We calculated band gaps for 7 crystals of space group P-4m2. The runs used HSEsol in VASP. Results are in the table. All geometries come from a prior relaxation with PBEsol. The mean atomic mass is not a calculated result. It follows from the formula.

| crystal | band gap (eV) | mean atomic mass (u) |
|---|---|---|
| Li4Hf2SiGeO10 | 6.415 | 35.9 |
| ScTaO4 | 4.001 | 48.3 |
| Mg2SeS | 3.722 | 39.9 |
| Hf2Ni2GeSn | 0.622 | 111.0 |
| InCuSe2 | 0.605 | 84.1 |
| HgCdTe2 | 0.564 | 142.1 |
| Hg2TeSe | 0.000 | 151.9 |

- The trend is negative. Crystals whose band gap is larger usually show a lower mean atomic mass.
- ScTaO4 and Mg2SeS do not fit. With 4.001 eV against 3.722 eV, ScTaO4 has the larger band gap. Its mean atomic mass, 48.3 u, is nonetheless higher than that of Mg2SeS, 39.9 u.
- Li4Hf2SiGeO10 has the largest band gap in the table, at 6.415 eV. Hg2TeSe has the smallest, at 0.000 eV.